Calculated shear modulus, elastic constant C11, transverse speed of sound and Poisson's ratio for crystals of space group P3m1

Listed below are the shear modulus, elastic constant C11, transverse speed of sound and Poisson's ratio of 16 crystals of space group P3m1. All values were calculated with PET-OMat-S+D3(BJ) using UPET.

| crystal | shear modulus (GPa) | C11 (GPa) | transverse speed of sound (km/s) | Poisson's ratio |
|---|---|---|---|---|
| Hg3Te2Se | 12.41 | 62.0 | 1.263 | 0.3616 |
| Cd3Te2Se | 12.62 | 63.9 | 1.488 | 0.3646 |
| Zn2Hg2TeSe2S | 16.36 | 68.6 | 1.562 | 0.3573 |
| ZnCdHgSe3 | 16.59 | 72.0 | 1.619 | 0.3543 |
| ZnCd2Te2Se | 15.09 | 68.5 | 1.629 | 0.3480 |
| InAlSb2 | 20.34 | 76.5 | 2.017 | 0.3055 |
| Zn3TeS2 | 27.23 | 104.7 | 2.374 | 0.3090 |
| GaIn5P6 | 31.70 | 115.3 | 2.610 | 0.2965 |
| AlInAsP | 31.89 | 110.9 | 2.733 | 0.2956 |
| Al2GaSbAs2 | 34.34 | 111.8 | 2.795 | 0.2669 |
| AlGa2In3P6 | 36.80 | 121.8 | 2.952 | 0.2813 |
| AlGa2In3N6 | 71.30 | 246.9 | 3.406 | 0.2931 |
| AlGaPN | 53.52 | 172.4 | 3.753 | 0.2875 |
| InAlN2 | 80.22 | 262.2 | 3.841 | 0.2805 |
| Sc2Ga3InN6 | 118.48 | 383.7 | 4.278 | 0.2528 |
| AlBN2 | 141.66 | 421.5 | 6.522 | 0.2624 |

A tendency is seen for the elastic constant C11 to be higher in crystals whose shear modulus is higher. AlInAsP does not follow this tendency. Compared with GaIn5P6, it has the higher shear modulus (31.89 GPa against 31.70 GPa), but the lower elastic constant C11 (110.9 GPa against 115.3 GPa). Some of these crystals are hypothetical, and calculations of this kind do not show whether all of them can be made.